# Maximum gap near the Fermi level and change in volume per atom for a set of point defects in crystals that contain selenium

For 17 point defects in crystals that contain selenium, the maximum gap near the Fermi level and change in volume per atom were calculated with r2SCAN, using the unnamed plane-wave code, and the results are collected in the following table.

\begin{tabular}{lrrrr}
\hline
crystal & crystal structure & defect & max. gap near the Fermi level (eV) & change in volume (\%) \\
\hline
Zn2CdHgSe2S2 & Pm & Li-doped, cell of 32 atoms & 1.18 & -2.1 \\
MgCd2Se3 & Cmc2\_1 & Cu-doped, cell of 24 atoms & 1.17 & -2.0 \\
Bi2SeO2 & I4/mmm & Fe-doped, cell of 25 atoms & 0.41 & -1.9 \\
GaTlTeSe & Ama2 & As-doped, cell of 32 atoms & 0.68 & -1.4 \\
SrCuSeF & P4/nmm & S-doped, cell of 32 atoms & 1.79 & -0.9 \\
Ag2HgSnSe2S2 & C2 & 25\% Au & 0.67 & -0.7 \\
LiAsSe2 & C2/m & P-doped, cell of 32 atoms & 0.48 & -0.4 \\
Ba3SrH6Se12N2 & P-6 & P-doped, cell of 24 atoms & 0.38 & 0.0 \\
ZnCdSeS & Pmm2 & P-doped, cell of 32 atoms & 1.46 & 0.0 \\
GaCdSbSe & R3m & Te-doped, cell of 52 atoms & 0.53 & 0.7 \\
Cd3Hg2SeS4 & R3m & 12.5\% In & 0.31 & 0.8 \\
Zn2SeS & R3m & Mg-doped, cell of 28 atoms & 2.15 & 1.1 \\
Sn2PbTeSe2 & P2\_1 & Bi-doped, cell of 24 atoms & 0.41 & 1.2 \\
SrGa2Te2Se2 & Cccm & I-doped, cell of 28 atoms & 1.22 & 1.6 \\
GaCuSe2 & I-42d & Zn-doped, cell of 40 atoms & 0.46 & 1.6 \\
Li2In2SeS3 & C2 & 25\% Sn & 1.58 & 1.7 \\
Cd5HgSeS5 & P31m & 20\% As & 0.77 & 1.7 \\
\hline
\end{tabular}

The maximum gap near the Fermi level ranges from 0.31 eV for Cd3Hg2SeS4 with 12.5% In to 2.15 eV for Mg-doped Zn2SeS. No clear relation between the maximum gap near the Fermi level and the change in volume per atom can be seen in this table. If the crystals that contain zinc are taken separately, 3 in number, their mean maximum gap near the Fermi level is found to be 1.60 eV, compared with 0.78 eV for the remainder.